# Table of minimum direct gaps for crystals of space group Pc

This table contains 16 crystals of space group Pc with their minimum direct gaps, calculated with PBE in GPAW 26.7.0. Before the property calculations, each structure was relaxed with PBEsol. Mean atomic mass is derived from the formula, not from the calculations.

```
crystal    mean atomic mass (u)  minimum direct gap (eV)
PdPtI4                   134.85                    0.698
PdPtBr4                  103.52                    1.067
ZrHfSe4                   97.60                    0.730
CaZrHg2S4                 82.59                    1.071
CaZrAu2S4                 81.69                    1.314
LuTaO4                    69.99                    3.603
NaInI2O6                  48.76                    1.072
HfTiO4                    48.39                    3.024
CaZrCu2S4                 48.33                    1.054
BeAg2SiO4                 39.60                    1.237
Na2CaZrS4                 38.19                    1.808
Mg2GeSnN4                 37.00                    1.879
CaLi2ZrS4                 34.18                    1.748
Mg2SiGeN4                 25.67                    3.734
Na2BeSiO4                 18.38                    4.759
Li2BeSiO4                 14.37                    6.443
```

Mean atomic mass and minimum direct gap tend to move in opposite directions across the table. CaZrAu2S4 departs from the tendency relative to CaZrCu2S4: mean atomic mass 81.69 u against 48.33 u, minimum direct gap 1.314 eV against 1.054 eV. Its minimum direct gap is thus larger although its mean atomic mass is higher. Mean minimum direct gap: 4.043 eV for the 4 crystals that contain silicon, 1.589 eV for the rest.